Calculations with evGW0@r2SCAN in VASP 6.6.1 gave the band gaps of 14 crystals that contain aluminium shown in the table. Input structures: relaxed with r2SCAN. Mean atomic mass is derived from the formula, not from the calculations.

| crystal | structure | band gap (eV) | mean atomic mass (u) |
|---|---|---|---|
| AlGaIn2Te4 | I-42m | 0.5 | 104.59 |
| AlGa2As3 | I-4m2 | 2.0 | 65.20 |
| AlInBAs3 | Cm | 1.1 | 62.90 |
| LaAl2BiO6 | P-3m1 | 3.5 | 49.78 |
| Al3As2P | I-4m2 | 2.2 | 43.63 |
| CaMgAlAgS4 | I-4 | 3.9 | 40.93 |
| AlGa3O6 | R3 | 6.0 | 33.21 |
| GaAlN2 | R-3m | 4.0 | 31.18 |
| Sc2AlGaN4 | I-4 | 4.1 | 30.33 |
| Mg2AlGa3O8 | Cm | 5.7 | 29.48 |
| AlGaO3 | R3c | 6.9 | 28.94 |
| Al3B3SbP2N3 | P31m | 1.7 | 28.26 |
| Al2O3 | Cmcm | 7.7 | 20.39 |
| LiAlO2 | I4_1/amd | 9.6 | 16.48 |

In most cases, the higher the mean atomic mass, the smaller the band gap. One exception: mean atomic mass is 33.21 u for AlGa3O6 and 28.26 u for Al3B3SbP2N3, while band gap is 6.0 eV for AlGa3O6 and 1.7 eV for Al3B3SbP2N3, so the band gap of AlGa3O6 is larger despite its higher mean atomic mass. Mean band gap: 6.6 eV for the 6 crystals that contain oxygen, 2.4 eV for the rest.